### Point defects in crystals that contain germanium: calculated gap between filled and empty levels, maximum shift of a host atom and outward shift of the neighbours

Using GPAW with PBEsol, I obtained gap between filled and empty levels, maximum shift of a host atom and outward shift of the neighbours for 8 point defects in crystals that contain germanium. These are listed in the table.

```
crystal     crystal structure                                                                                      defect  gap between filled and empty levels (eV)  max. shift of a host atom (Å)  mean outward shift of neighbours (Å)
Si7Ge                      Pm                                                  Si vacancy (site 5 of 7), cell of 31 atoms                                     0.000                           0.63                                -0.385
SiGe                     Imm2                                        Ge vacancy (next to 2 Ge and 2 Si), cell of 29 atoms                                     0.000                           0.51                                -0.347
Si7Ge5                     Cm                                                  Si vacancy (site 6 of 7), cell of 35 atoms                                     0.000                           0.39                                -0.254
Si5Ge3                   Pmm2                                                  Si vacancy (site 5 of 5), cell of 31 atoms                                     0.000                           0.29                                -0.246
SiGe3                    C2/m  Si-on-Ge antisite (site 2 of 2), +0.8% biaxial strain in the (100) plane, cell of 32 atoms                                     0.196                           0.04                                -0.039
SiGe5                   I-4m2                                                         Ge-on-Si antisite, cell of 30 atoms                                     0.283                           0.04                                 0.041
Si2Ge                    P3m1                                                  Si vacancy (site 6 of 8), cell of 47 atoms                                     0.184                           0.86                                 0.185
GeSn2Se4S2                  –                                    Sn-on-Se antisite (site 3 of 4), sheet, cell of 27 atoms                                     0.042                           0.60                                 0.245
```

As a rule, the outward shift of the neighbours is larger where the gap between filled and empty levels is larger, though not in every case. An exception is the Si-on-Ge antisite in SiGe3: its gap between filled and empty levels (0.196 eV) is larger than that of the Sn-on-Se antisite in GeSn2Se4S2 (0.042 eV), yet its outward shift of the neighbours (-0.039 Å) is smaller than that of the Sn-on-Se antisite in GeSn2Se4S2 (0.245 Å).